Listed here are 15 crystals that contain titanium together with their bulk modulus and mean nearest-neighbour distance, as calculated in MACE at the MACE-MPA-0 level. Mean atomic masses are taken from the chemical formula rather than from the calculations.

```
crystal,structure,mean atomic mass (u),bulk modulus (GPa),mean nearest-neighbour distance (Å)
Ti3TaSi4,Pmmm,54.61,148.3,2.5904
TiTaGe2,R-3m,93.52,142.6,2.5746
Ti4Pt4SiGe3,P-43m,101.48,166.1,2.5708
Zr2TiNbSi8,Pmm2,45.66,144.1,2.5447
Ti3Ni5,Amm2,54.63,155.4,2.4940
TiVSi4,P2/c,35.19,161.6,2.4906
Ti4AlAsC2,P-6m2,39.67,152.5,2.2821
Zr2TiNb2N5,R-3m,48.62,283.8,2.2235
HfTiCN,P-6m2,63.09,237.8,2.2085
ZrTi2MoC4,C2/m,41.37,277.7,2.1641
Ti2CrMo3N6,P-31m,43.30,371.7,2.1226
TiN,NiAs type,30.94,264.3,2.1148
KLaTiRuO6,P4mm,42.29,171.8,2.0976
ZrHfTiNbO8,Pmmm,44.87,204.8,2.0507
TiGeO4,Pmmm,30.75,188.7,1.9273
```

On the whole, the mean nearest-neighbour distance tends to be smaller where the bulk modulus is higher. Zr2TiNb2N5 does not follow this pattern: its bulk modulus is higher than that of KLaTiRuO6 (283.8 GPa against 171.8 GPa), yet its mean nearest-neighbour distance is larger (2.2235 Å against 2.0976 Å). Among the 4 crystals that contain nitrogen, the bulk modulus averages 289.4 GPa. Among the remaining crystals it averages 174.0 GPa. In terms of bulk modulus, Ti2CrMo3N6 comes top with 371.7 GPa and TiTaGe2 bottom with 142.6 GPa.